## Computed gap between filled and empty levels and maximum shift of a host atom for selenium interstitials

The table lists the gap between filled and empty levels and maximum shift of a host atom of 8 selenium interstitials. All values come from calculations with PBEsol in VASP 6.6.1.

| crystal | crystal structure | defect | gap between filled and empty levels (eV) | max. shift of a host atom (Å) |
|---|---|---|---|---|
| Sb4Te5Se | C2/m | Se interstitial, cell of 31 atoms | 0.00 | 0.9 |
| SnSeS | I4_1md | Se interstitial, cell of 25 atoms | 0.00 | 1.0 |
| Cs2Se | Pnma | Se interstitial, cell of 25 atoms | 1.96 | 1.0 |
| Zn6TeSe3S2 | Pm | Se interstitial, cell of 25 atoms | 0.88 | 1.2 |
| MgSe | zinc blende | Se interstitial, cell of 33 atoms | 1.95 | 1.2 |
| Mg3Cd3Te5Se | P3m1 | Se interstitial, cell of 37 atoms | 1.12 | 1.3 |
| Cu2HgSnSe4 | I-42m | Se interstitial, cell of 33 atoms | 0.00 | 1.4 |
| HfSiSe | Pmmn | Se interstitial, −1% biaxial strain in the (100) plane, cell of 25 atoms | 0.00 | 2.0 |

Knowing the gap between filled and empty levels of a crystal here says little about its maximum shift of a host atom.